## Results for crystals that contain lead: band gaps

The band gaps of 8 crystals that contain lead were computed at the B3LYP level with VASP. The table below gives the results. The crystal structures had been relaxed with r2SCAN before these calculations. Mean atomic masses were taken from the chemical formulas, not from the calculations.

```json
[
  {"crystal": "Ni3Pb2S2", "structure": "R-3m", "mean atomic mass (u)": 93.5, "band gap (eV)": 0.0},
  {"crystal": "HgPb5Te3S3", "structure": "P3m1", "mean atomic mass (u)": 143.0, "band gap (eV)": 1.1},
  {"crystal": "PbS", "structure": "rock salt", "mean atomic mass (u)": 119.6, "band gap (eV)": 1.5},
  {"crystal": "CsPbI3", "structure": "Cmcm", "mean atomic mass (u)": 144.2, "band gap (eV)": 3.5},
  {"crystal": "ZrTi2Pb3O9", "structure": "Pm", "mean atomic mass (u)": 63.5, "band gap (eV)": 3.7},
  {"crystal": "PbZrO3", "structure": "cubic perovskite", "mean atomic mass (u)": 69.3, "band gap (eV)": 3.9},
  {"crystal": "ZrTiPb2O6", "structure": "R3m", "mean atomic mass (u)": 64.9, "band gap (eV)": 4.2},
  {"crystal": "LaTiAlPbO6", "structure": "F-43m", "mean atomic mass (u)": 51.7, "band gap (eV)": 4.2}
]
```

Crystals with a larger band gap mostly had a lower mean atomic mass. Against this, CsPbI3 had a larger band gap than Ni3Pb2S2 (3.5 eV and 0.0 eV), while its mean atomic mass was higher (144.2 u and 93.5 u).